We report here the ionisation energy and band gap of 9 films that contain titanium, as calculated at the LDA level in SIESTA. The geometries were taken from earlier relaxations performed with PBEsol.

```
crystal          crystal structure    film  ionisation energy (eV)  band gap (eV)
TiGeO4(001)                 I4_1/a   5.1 Å                     7.6            2.8
TiZnO3(0001)                   R-3   9.2 Å                     6.7            3.2
ZrTiO4(001)                   P2/c   7.6 Å                     6.2            2.4
HfTiSe4(110)              I4_1/amd   9.3 Å                     6.1            0.7
BaTiAg2Se4(001)               I222   4.2 Å                     5.7            1.5
TiPdSi2(010)                Pmc2_1   4.8 Å                     4.8            0.2
HfTiO4(001)                   P2_1  10.1 Å                     4.7            2.6
TiSiC2(11-20)                  R3m   7.9 Å                     4.2            0.6
HfTiC2(10-10)                 R-3m   3.6 Å                     3.9            0.4
```

A higher ionisation energy is, on the whole, accompanied by a larger band gap. The comparison of HfTiSe4(110) with HfTiO4(001) runs counter to this trend. Although HfTiSe4(110) has the higher ionisation energy of the two (6.1 eV against 4.7 eV), its band gap is smaller (0.7 eV against 2.6 eV). A similar ionisation energy does not imply a similar band gap: ZrTiO4(001) and HfTiSe4(110), at 6.2 eV and 6.1 eV, have band gaps of 2.4 eV and 0.7 eV respectively. Crystals that contain oxygen, of which there are 4, show a mean ionisation energy of 6.3 eV, against 4.9 eV for the rest of the table. At 7.6 eV, the ionisation energy of TiGeO4(001) is the highest in the set. The lowest value, 3.9 eV, belongs to HfTiC2(10-10).